## Minimum direct gap and effective electron mass of crystals of four elements

Calculated values of minimum direct gap and effective electron mass for 12 crystals of four elements follow. Method: rev-vdW-DF2, program: VASP. The calculations used structures previously relaxed with PBE. The mean atomic mass is not a calculated result. It follows from the formula.

| crystal | mean atomic mass (u) | minimum direct gap (eV) | electron mass (mₑ) |
|---|---|---|---|
| Y2Sc3AlN6 (Cm) | 35.31 | 0.7 | 0.24 |
| Y2Sc3GaN6 (Cm) | 38.87 | 0.8 | 0.27 |
| YAl2In2N5 (Cm) | 44.25 | 1.3 | 0.22 |
| NaLaSn2O6 (I-42m) | 49.53 | 1.7 | 0.30 |
| MgZnPbS3 (Imm2) | 65.51 | 1.7 | 0.33 |
| CaSn2PbO6 (P4/mmm) | 58.07 | 2.1 | 0.22 |
| YScGa4N6 (Cm) | 41.40 | 2.6 | 0.42 |
| ZrAl2PbO6 (R32) | 44.84 | 2.9 | 1.96 |
| Ba3Nb2ZnO9 (P-3m1) | 53.81 | 3.1 | 0.91 |
| BaZrAl2O6 (R32) | 37.85 | 3.1 | 0.88 |
| NaLaZr2O6 (I-42m) | 44.03 | 3.7 | 1.29 |
| LaYAl2O6 (R32) | 37.78 | 4.6 | 1.30 |

For the remaining entries the mean effective electron mass is 0.47 mₑ, against 1.38 mₑ for the 3 that contain zirconium. As a rule, the entries with larger effective electron masses also show larger minimum direct gaps. The trend breaks for Y2Sc3GaN6 and CaSn2PbO6. Although the effective electron mass of Y2Sc3GaN6 is larger, at 0.27 mₑ against 0.22 mₑ, its minimum direct gap of 0.8 eV is smaller than the 2.1 eV of CaSn2PbO6. Likewise, ZrAl2PbO6 has a larger effective electron mass than NaLaZr2O6, with 1.96 mₑ against 1.29 mₑ, but a smaller minimum direct gap, with 2.9 eV against 3.7 eV.

These results say nothing about whether each crystal can be made. Some exist only on paper so far.